For 17 crystals of three elements, the table lists Poisson's ratio and shear modulus. These are calculated values, obtained with WC in SIESTA. I worked out the mean atomic mass from each formula, so it isn't a product of the calculations.

```json
[
  {"crystal": "Hg4Te3S (P-43m)", "Poisson's ratio": 0.3685, "mean atomic mass (u)": 152.15, "shear modulus (GPa)": 16.2},
  {"crystal": "ZrRuTe (half-Heusler)", "Poisson's ratio": 0.3150, "mean atomic mass (u)": 106.63, "shear modulus (GPa)": 64.8},
  {"crystal": "Al2InF9 (P-3m1)", "Poisson's ratio": 0.2867, "mean atomic mass (u)": 28.31, "shear modulus (GPa)": 51.0},
  {"crystal": "Zn2TeSe (R3m)", "Poisson's ratio": 0.3246, "mean atomic mass (u)": 84.33, "shear modulus (GPa)": 22.8},
  {"crystal": "LiYS2 (R-3m)", "Poisson's ratio": 0.2296, "mean atomic mass (u)": 39.99, "shear modulus (GPa)": 35.0},
  {"crystal": "NbAlO4 (P2/c)", "Poisson's ratio": 0.3036, "mean atomic mass (u)": 30.65, "shear modulus (GPa)": 93.8},
  {"crystal": "BaZrO3 (cubic perovskite)", "Poisson's ratio": 0.2401, "mean atomic mass (u)": 55.31, "shear modulus (GPa)": 100.8},
  {"crystal": "CdHg3Se4 (P-43m)", "Poisson's ratio": 0.4004, "mean atomic mass (u)": 128.76, "shear modulus (GPa)": 11.6},
  {"crystal": "InAu2Sn (P-6m2)", "Poisson's ratio": 0.4255, "mean atomic mass (u)": 156.87, "shear modulus (GPa)": 14.0},
  {"crystal": "HfZnCu2 (Heusler)", "Poisson's ratio": 0.3333, "mean atomic mass (u)": 92.74, "shear modulus (GPa)": 57.4},
  {"crystal": "CaZn3O4 (Amm2)", "Poisson's ratio": 0.4205, "mean atomic mass (u)": 37.53, "shear modulus (GPa)": 20.4},
  {"crystal": "InAlSb2 (I-42d)", "Poisson's ratio": 0.2818, "mean atomic mass (u)": 96.33, "shear modulus (GPa)": 25.1},
  {"crystal": "Mg4SiGe (P4/mmm)", "Poisson's ratio": 0.1778, "mean atomic mass (u)": 32.99, "shear modulus (GPa)": 47.3},
  {"crystal": "ZrHfN2 (P4/mmm)", "Poisson's ratio": 0.2539, "mean atomic mass (u)": 74.43, "shear modulus (GPa)": 165.1},
  {"crystal": "AlCuSn (Ima2)", "Poisson's ratio": 0.3332, "mean atomic mass (u)": 69.75, "shear modulus (GPa)": 34.0},
  {"crystal": "NaAuCl2 (P4/mmm)", "Poisson's ratio": 0.4346, "mean atomic mass (u)": 72.72, "shear modulus (GPa)": 6.9},
  {"crystal": "Sn3TeSe2 (Immm)", "Poisson's ratio": 0.2776, "mean atomic mass (u)": 106.95, "shear modulus (GPa)": 27.0}
]
```

- The table suggests that the shear modulus tends to be lower in crystals whose Poisson's ratio is higher, at least as a rule.
- HfZnCu2 goes against this: its Poisson's ratio is higher than that of InAlSb2 (0.3333 against 0.2818), yet its shear modulus is higher (57.4 GPa against 25.1 GPa).
- Comparing NbAlO4 with LiYS2 turns up another exception. The Poisson's ratio of NbAlO4 is higher at 0.3036, against 0.2296 for LiYS2, whereas its shear modulus is higher, at 93.8 GPa against 35.0 GPa.
- The Poisson's ratio ranges from 0.1778 for Mg4SiGe up to 0.4346 for NaAuCl2.